### Computed band gap, ionisation energy and electron affinity of single layers

The table lists band gap, ionisation energy and electron affinity for 11 single layers. I calculated every value with PW91, running GPAW 26.7.0. Relaxation of the structures was done earlier, with PBEsol.

| crystal | band gap (eV) | ionisation energy (eV) | electron affinity (eV) |
|---|---|---|---|
| InCl | 2.770 | 5.18 | 2.4 |
| CaMg2Cl6 | 5.592 | 8.27 | 2.7 |
| MgCdCl4 | 4.293 | 7.93 | 3.6 |
| GaS | 2.560 | 6.32 | 3.8 |
| GeSnSeO3 | 2.024 | 6.73 | 4.7 |
| Bi2Sb2TeSe5 | 0.710 | 5.43 | 4.7 |
| NaBiCl4 | 2.841 | 7.59 | 4.7 |
| BiSbSe3 | 0.724 | 5.49 | 4.8 |
| GeSnSe4 | 0.254 | 5.77 | 5.5 |
| GeSnO4 | 2.945 | 8.47 | 5.5 |
| Ti2Se3S | 0.400 | 6.07 | 5.7 |

On the whole, the band gap rises with the ionisation energy in this table. Ti2Se3S doesn't follow this. Its ionisation energy is higher than that of InCl (6.07 eV against 5.18 eV), yet its band gap, 0.400 eV, is smaller than the 2.770 eV of InCl. The same goes for GeSnSe4 compared with Bi2Sb2TeSe5. Its ionisation energy is higher, 5.77 eV versus 5.43 eV, but its band gap, at 0.254 eV, is smaller than the 0.710 eV of Bi2Sb2TeSe5. CaMg2Cl6 has the largest band gap in the table, at 5.592 eV, and GeSnSe4 the smallest, at 0.254 eV. Taking the 5 crystals that contain selenium, the mean band gap is 0.822 eV, against 3.500 eV for the rest.